## Crystals that contain gallium: formation energy, mean nearest-neighbour distance and density

The table below lists the formation energy, mean nearest-neighbour distance and density of 10 crystals that contain gallium, calculated with PBE in VASP 6.6.1. The mean atomic mass listed in the table is not a calculated result. It follows directly from the chemical formula.

```
crystal	structure	formation energy (eV/atom)	mean atomic mass (u)	mean nearest-neighbour distance (Å)	density (g/cm³)
Al2Ga5N7	R-3m	-0.33	35.76	2.101	6.337
Al2GaSb3	P-3m1	0.05	81.49	2.878	5.606
GaIn5Sb6	Pm	-0.12	114.53	2.812	5.370
GaCuO2	Cmmm	-1.11	41.32	1.938	5.274
Ga4In4TeSe6S	Amm2	-0.47	85.73	2.629	5.250
AlGa2Sb2As	Imm2	-0.22	80.81	2.603	4.821
Ga7Sb3P4	Cm	-0.25	69.80	2.445	4.752
GaIn2P3	Cm	-0.27	65.38	2.466	4.435
Li3AlGa2O6	P31m	-2.07	23.60	1.811	3.598
Al6Ga2SbP7	Cm	-0.48	39.99	2.398	3.036
```

The highest formation energy in the table belongs to Al2GaSb3, at 0.05 eV/atom. The lowest belongs to Li3AlGa2O6, at -2.07 eV/atom. On the whole, the mean nearest-neighbour distance is larger where the formation energy is higher, though the tendency is not strict. Comparing Ga7Sb3P4 with Ga4In4TeSe6S gives a counterexample. The formation energy is higher for Ga7Sb3P4 (-0.25 eV/atom against -0.47 eV/atom), while the mean nearest-neighbour distance is smaller (2.445 Å against 2.629 Å). Of the crystals in the table, 5 contain antimony. Their mean formation energy is -0.20 eV/atom, while that of the other crystals is -0.85 eV/atom.